The table below lists the density of states near the Fermi level, volume per atom and formation energy of 10 crystals that contain niobium, all calculated with PBE in VASP.

| crystal | DOS within 0.2 eV of the Fermi level (states/eV per atom) | volume per atom (Å³) | formation energy (eV/atom) |
|---|---|---|---|
| Nb2Co3Ag (R-3m) | 1.562 | 14.3 | 0.1777 |
| NbNiWMo (F-43m) | 1.229 | 15.3 | 0.1029 |
| NbW (Cmmm) | 0.663 | 16.9 | -0.0509 |
| NbWC (R3m) | 0.609 | 13.4 | -0.2054 |
| Nb6AuPt (Pm-3) | 1.225 | 17.6 | -0.2681 |
| ZrNb3Si4 (Pmm2) | 0.515 | 16.4 | -0.3834 |
| TiTa4NbC4 (C2/m) | 0.277 | 12.7 | -0.7300 |
| HfNbCN (R3m) | 0.338 | 11.6 | -1.1525 |
| Sr2NbSnO6 (Fm-3m) | 0.212 | 14.7 | -2.4451 |
| Ca2NbFeO6 (Amm2) | 0.273 | 12.3 | -2.4831 |

The density of states near the Fermi level ranges from 0.212 states/eV per atom for Sr2NbSnO6 up to 1.562 states/eV per atom for Nb2Co3Ag. On the whole, the formation energy and the density of states near the Fermi level go up together: a higher formation energy tends to come with a higher density of states near the Fermi level. The trend breaks for NbW and Nb6AuPt. NbW has a formation energy of -0.0509 eV/atom and Nb6AuPt one of -0.2681 eV/atom, yet the density of states near the Fermi level is 0.663 states/eV per atom for NbW and 1.225 states/eV per atom for Nb6AuPt, so lower for NbW. Keep in mind that these calculations say nothing about whether every crystal here can be made. Some are known only on paper.